## The band gaps of crystals of space group Immm that contain oxygen

Using VASP at the mBJ level, we obtain the band gaps for 9 crystals of space group Immm that contain oxygen. The table below summarizes them. We take the crystal structures from relaxations carried out beforehand with PBEsol. The calculations do not produce the mean atomic mass. We obtain it from the formula. These calculations leave open whether each of the crystals can actually be made, and some are known only on paper.

```
crystal    band gap (eV)  mean atomic mass (u)
Hf3SiO8            4.669                 57.63
Hf2TiO6            2.980                 55.65
Hf2SiSnO8          3.748                 52.65
Li2HfO3            5.701                 40.06
SiGeSn2O8          3.266                 38.84
SiGe2SnO8          3.772                 35.00
TiSi2SnO8          3.031                 29.23
Mg4CdO5            4.067                 28.96
Si3SnO8            4.871                 27.58
```

The band gap does not follow the mean atomic mass in any evident way here. The band gap spans a range from 2.980 eV for Hf2TiO6 to 5.701 eV for Li2HfO3.